The table lists the minimum direct gaps of 14 crystals that contain bromine, calculated with SCAN in VASP. All structures used here had previously been relaxed with PBE. No calculation is needed for the mean atomic mass, which follows from the formula.

| crystal | minimum direct gap (eV) | mean atomic mass (u) |
|---|---|---|
| SnBrCl (P4/nmm) | 3.1 | 78.0 |
| LaBi2BrO4 (P4/mmm) | 2.0 | 87.6 |
| Cs2Au2Br3Cl3 (Fmm2) | 0.9 | 100.6 |
| Cs2Pb2Br3Cl3 (P-4m2) | 2.3 | 102.6 |
| PbBr2 (rutile) | 3.0 | 122.3 |
| Ag3BrCl2 (Immm) | 1.7 | 79.1 |
| CsBr (CsCl type) | 4.9 | 106.4 |
| Ag2BrCl (Imma) | 1.1 | 82.8 |
| TlBr (CsCl type) | 2.4 | 142.1 |
| NaBr (rock salt) | 4.8 | 51.4 |
| Cs2Sn2Br3Cl3 (P-4m2) | 1.1 | 84.9 |
| Au2BrCl (I4_1md) | 2.1 | 127.3 |
| Rb3Na2Br5 (I4/mmm) | 4.4 | 70.2 |
| Cs4NbTlBr12 (R-3m) | 0.8 | 99.3 |

The minimum direct gap of CsBr, 4.9 eV, is the largest in the table, and that of Cs4NbTlBr12, 0.8 eV, is the smallest. The minimum direct gap does not follow the mean atomic mass in any clear way here. Averaged over the 7 crystals that contain chlorine, the minimum direct gap is 1.8 eV, against 3.2 eV for the rest.